**Calculated density and mean nearest-neighbour distance of crystals of space group P4/nmm**

The following table summarises calculated density and mean nearest-neighbour distance for 15 crystals of space group P4/nmm, obtained with optB88-vdW in SIESTA.

| crystal | density (g/cm³) | mean nearest-neighbour distance (Å) |
|---|---|---|
| PtSi | 12.165 | 2.456 |
| BiIO | 7.625 | 2.734 |
| BaO | 6.193 | 2.607 |
| ZrS | 5.648 | 2.630 |
| LaSF | 5.441 | 2.710 |
| BaIF | 5.365 | 3.010 |
| SrO | 5.133 | 2.464 |
| MgZnO2 | 5.119 | 2.129 |
| NaFeAs | 4.901 | 2.563 |
| GeO | 4.843 | 2.118 |
| LaSCl | 4.728 | 2.916 |
| BaClF | 4.490 | 2.850 |
| LiMgSb | 3.832 | 2.849 |
| CaClF | 3.067 | 2.557 |
| NaMgGe | 2.782 | 2.907 |

No clear relation between the density and the mean nearest-neighbour distance is apparent in this table. Of the crystals listed, BaIF has the largest mean nearest-neighbour distance (3.010 Å), while the smallest mean nearest-neighbour distance belongs to GeO (2.118 Å).